### Table of calculated density of states near the Fermi level and minimum optical phonon frequency for crystals that contain gallium

The density of states near the Fermi level and minimum optical phonon frequency reported here for 12 crystals that contain gallium are calculated values. They were obtained with the unnamed plane-wave code, using PBEsol.

\begin{tabular}{lrrr}
\hline
crystal & structure & DOS within 0.2 eV of the Fermi level (states/eV per atom) & min. optical phonon at Γ (cm⁻¹) \\
\hline
AlGaRu2 & Heusler & 0.820 & 173.5 \\
GaMoO4 & Cmmm & 0.243 & 126.5 \\
La3GaO & Pm-3m & 0.630 & 80.7 \\
NbGa2Ru & I-4m2 & 0.520 & 100.5 \\
GaIn3Te4 & Cmmm & 0.426 & 33.2 \\
MgGa3 & Cu3Au type & 0.347 & 98.7 \\
ThGa2 & P6/mmm & 0.241 & 39.3 \\
GaCd3N & Pm-3m & 0.577 & -35.4 \\
TiGa2Ag & P3m1 & 0.832 & 38.7 \\
Ga2Ni2N & P4/mmm & 0.549 & -246.9 \\
GaInAsN & P3m1 & 0.340 & 39.5 \\
Ga2CoCu & Heusler & 0.521 & 133.1 \\
\hline
\end{tabular}

The minimum optical phonon frequency is highest for AlGaRu2 (173.5 cm⁻¹) and lowest for Ga2Ni2N (−246.9 cm⁻¹). A systematic dependence of the density of states near the Fermi level on the minimum optical phonon frequency cannot be identified from these data.

By convention, imaginary phonon frequencies are reported as negative values in the table. Any such value indicates that the structure is unstable in the form considered.